### Computed volume per atom, minimum direct gap and density across crystals that contain chlorine

Here you will find 15 crystals that contain chlorine with their volume per atom, minimum direct gap and density, each value calculated using rev-vdW-DF2 as implemented in VASP 6.6.1.

| crystal | structure | volume per atom (Å³) | minimum direct gap (eV) | density (g/cm³) |
|---|---|---|---|---|
| AlClO | Pmmn | 14.926 | 5.92 | 2.9 |
| SrClF | P4/nmm | 19.700 | 5.84 | 4.0 |
| MgCl2 | R-3m | 22.149 | 5.41 | 2.4 |
| BaClF | P4/nmm | 23.039 | 5.31 | 4.6 |
| ZnCl2 | R-3m | 21.233 | 4.14 | 3.6 |
| ScAlCl6 | R3 | 23.737 | 3.74 | 2.5 |
| PbHClO | Pnma | 17.381 | 3.39 | 6.2 |
| Hg3Bi2S2Cl8 | C2/m | 26.842 | 2.90 | 5.6 |
| NbCl3O | P4_2/mnm | 22.667 | 2.46 | 3.2 |
| LaAgNCl | R3m | 20.300 | 2.26 | 6.1 |
| WCl6 | Im-3m | 34.209 | 1.97 | 2.7 |
| WCl2O2 | Pmc2_1 | 23.734 | 1.91 | 4.0 |
| GePbI2Cl2 | R-3m | 33.157 | 1.32 | 5.0 |
| AgBiPCl | R3m | 23.536 | 1.27 | 6.8 |
| BaSnPCl | R3m | 31.504 | 1.16 | 4.2 |

The minimum direct gap spans a range from 1.16 eV for BaSnPCl up to 5.92 eV for AlClO, which mark the smallest and largest values in the set. Looking down the table, you will see that a smaller volume per atom mostly comes with a larger minimum direct gap, although not in every case. There are exceptions, MgCl2 among them. Its minimum direct gap (5.41 eV) is larger than that of PbHClO (3.39 eV), while its volume per atom (22.149 Å³) is larger than that of PbHClO (17.381 Å³). A further case is BaClF compared with LaAgNCl: BaClF has a larger minimum direct gap, 5.31 eV against 2.26 eV, but a volume per atom that is larger, 23.039 Å³ against 20.300 Å³.